### Crystals that contain silicon compared by effective hole mass and band gap

This table brings together 6 crystals that contain silicon and their effective hole mass and band gap. The numbers come from LAK calculations run in VASP. The structures used here come from an earlier relaxation with r2SCAN. Unlike the other columns, the mean atomic mass needs no calculation: it comes straight from the formula.

| crystal | hole mass (mₑ) | mean atomic mass (u) | band gap (eV) |
|---|---|---|---|
| Si2Ge3Sn (Pmn2_1) | 0.218 | 65.46 | 0.457 |
| BSi2As (I-42d) | 0.261 | 35.48 | 0.608 |
| SiO2 (P4_2/mnm) | 1.259 | 20.03 | 6.778 |
| SiGeP2O (P2_1) | 0.819 | 35.73 | 1.773 |
| Si5Ge6Pb (Cm) | 0.140 | 65.28 | 0.435 |
| ZrHf2SiO8 (Cmmm) | 2.289 | 50.36 | 3.232 |

On the whole, crystals with a larger band gap also have a larger effective hole mass, though not every pair follows this. SiO2 goes against this: its band gap is larger than that of ZrHf2SiO8 (6.778 eV against 3.232 eV), yet its effective hole mass is smaller (1.259 mₑ against 2.289 mₑ). The mean band gap is 3.928 eV among the 3 crystals that contain oxygen, compared with 0.500 eV among the rest.